A table of longitudinal speed of sound and band gap for crystals of space group R-3m

Below are the longitudinal speed of sound and band gap of 8 crystals of space group R-3m. They come from PBE calculations in Quantum ESPRESSO.

```
crystal     longitudinal speed of sound (km/s)  band gap (eV)
KYF4                                       5.0            7.1
NaYF4                                      5.0            6.7
MgGeN2                                     8.4            2.3
AgHF2                                      3.3            1.7
InP                                        4.5            0.4
TaNbAl2Fe4                                 6.6            0.2
AuPt                                       3.6            0.0
HfTi2B6                                    9.2            0.0
```

For longitudinal speed of sound, HfTi2B6 stands at the top with 9.2 km/s. AgHF2 stands at the bottom with 3.3 km/s. We find no clear link between longitudinal speed of sound and band gap in these crystals. The 3 crystals that contain fluorine have a mean longitudinal speed of sound of 4.4 km/s. The others have a mean of 6.5 km/s.